The table covers 11 crystals that contain silicon. Its columns give the formation energy and minimum direct gap, computed with LDA in SIESTA. Unlike the other values, the mean atomic mass is simply worked out from the formula.

```json
[
  {"crystal": "SiC", "structure": "Imm2", "mean atomic mass (u)": 20.0, "formation energy (eV/atom)": 0.48, "minimum direct gap (eV)": 1.57},
  {"crystal": "SiGe7", "structure": "Amm2", "mean atomic mass (u)": 67.1, "formation energy (eV/atom)": 0.11, "minimum direct gap (eV)": 0.17},
  {"crystal": "Si6GeSn", "structure": "R3m", "mean atomic mass (u)": 45.0, "formation energy (eV/atom)": 0.07, "minimum direct gap (eV)": 0.19},
  {"crystal": "Si2Ge3Sn", "structure": "I-4m2", "mean atomic mass (u)": 65.5, "formation energy (eV/atom)": 0.06, "minimum direct gap (eV)": 0.25},
  {"crystal": "Cu2HgSiTe4", "structure": "Pmn2_1", "mean atomic mass (u)": 108.3, "formation energy (eV/atom)": 0.02, "minimum direct gap (eV)": 0.19},
  {"crystal": "Cu2HgSiS4", "structure": "Pmn2_1", "mean atomic mass (u)": 60.5, "formation energy (eV/atom)": -0.55, "minimum direct gap (eV)": 0.85},
  {"crystal": "AlSiS", "structure": "R-3m", "mean atomic mass (u)": 29.0, "formation energy (eV/atom)": -0.65, "minimum direct gap (eV)": 1.42},
  {"crystal": "MgZnSi2O6", "structure": "R3", "mean atomic mass (u)": 24.2, "formation energy (eV/atom)": -2.99, "minimum direct gap (eV)": 5.13},
  {"crystal": "SiO2", "structure": "C2/m", "mean atomic mass (u)": 20.0, "formation energy (eV/atom)": -3.00, "minimum direct gap (eV)": 6.04},
  {"crystal": "ZrSiO4", "structure": "R-3m", "mean atomic mass (u)": 30.6, "formation energy (eV/atom)": -3.03, "minimum direct gap (eV)": 1.41},
  {"crystal": "Zr3SiO8", "structure": "Amm2", "mean atomic mass (u)": 35.8, "formation energy (eV/atom)": -3.62, "minimum direct gap (eV)": 3.35}
]
```

- Crystals with a higher mean atomic mass tend to have a smaller minimum direct gap. The rule is not strict.
- Compare Zr3SiO8 and AlSiS. Zr3SiO8 has the higher mean atomic mass, 35.8 u against 29.0 u. But its minimum direct gap, 3.35 eV, is larger than the 1.42 eV of AlSiS.
- SiO2 has the largest minimum direct gap in the table, at 6.04 eV. SiGe7 has the smallest minimum direct gap, at 0.17 eV.
- For the 4 crystals that contain oxygen, the minimum direct gap averages 3.98 eV. For all the others it averages 0.66 eV.